For 7 crystals that contain boron, the table gives the volume per atom, net spin moment per atom and formation energy that PBE calculations in VASP 6.6.1 yield. Unlike the other columns, the mean atomic mass comes from the formula alone, not from the calculations.

| crystal | volume per atom (Å³) | mean atomic mass (u) | net moment per atom (μB) | formation energy (eV/atom) |
|---|---|---|---|---|
| Mn5B2As (I4/mcm) | 10.38 | 46 | 1.13 | −0.311 |
| Mn11W6B5 (C2/m) | 11.19 | 80 | 0.04 | −0.187 |
| Ca2Ni7B3 (P6/mmm) | 11.80 | 44 | 0.00 | −0.331 |
| Sc2Al3Fe4B3 (Cmcm) | 12.37 | 36 | 0.00 | −0.396 |
| LaFe2B2 (Fddd) | 13.11 | 54 | 0.01 | −0.319 |
| Mg2Mn2B (Cmcm) | 13.84 | 34 | 0.82 | 0.061 |
| Hf3Cr3B (Fd-3m) | 15.74 | 100 | 0.11 | −0.074 |

The mean net spin moment per atom is 0.66 μB among the 3 crystals that contain manganese, compared with 0.03 μB among the others. The net spin moment per atom and the formation energy tend to rise together: a larger net spin moment per atom usually comes with a higher formation energy. The tendency does not hold for Mn5B2As and Hf3Cr3B. Although Mn5B2As has a larger net spin moment per atom (1.13 μB against 0.11 μB), its formation energy is lower than that of Hf3Cr3B (−0.311 eV/atom against −0.074 eV/atom). Compared with measurements, PBE usually gives slightly larger volumes and therefore slightly lower densities.